None of the values in this table are measured. The surface energy and mean nearest-neighbour distance of these 7 films that contain silver come from PET-OMat-S calculations carried out in UPET.

```
crystal         crystal structure    film  surface energy (J/m²)  mean nearest-neighbour distance (Å)
SrAgSF(100)                P4/nmm   8.1 Å                    0.6                                2.472
AgInTe2(11-20)                R3m   4.7 Å                    0.1                                2.742
Li3Ag(110)                  Fm-3m   9.1 Å                    0.5                                2.749
AgAuPdSn(100)              Pmn2_1   9.4 Å                    0.6                                2.854
Ti2Ag(001)                 I4/mmm   6.0 Å                    2.5                                2.859
AgAu(110)                  P4/mmm  10.3 Å                    0.8                                2.899
YAgPb(10-10)                P-62m  13.1 Å                    1.0                                3.000
```

Of all the crystals listed, YAgPb(10-10) has the largest mean nearest-neighbour distance (3.000 Å) and SrAgSF(100) the smallest (2.472 Å). In most cases, going to a crystal with a larger mean nearest-neighbour distance also brings a higher surface energy.

Li3Ag(110) and SrAgSF(100) run against this: Li3Ag(110) has the larger mean nearest-neighbour distance (2.749 Å against 2.472 Å), yet its surface energy is lower (0.5 J/m² against 0.6 J/m²). AgAuPdSn(100) and Ti2Ag(001) have nearly the same mean nearest-neighbour distance, 2.854 Å and 2.859 Å, but clearly different surface energies: 0.6 J/m² and 2.5 J/m².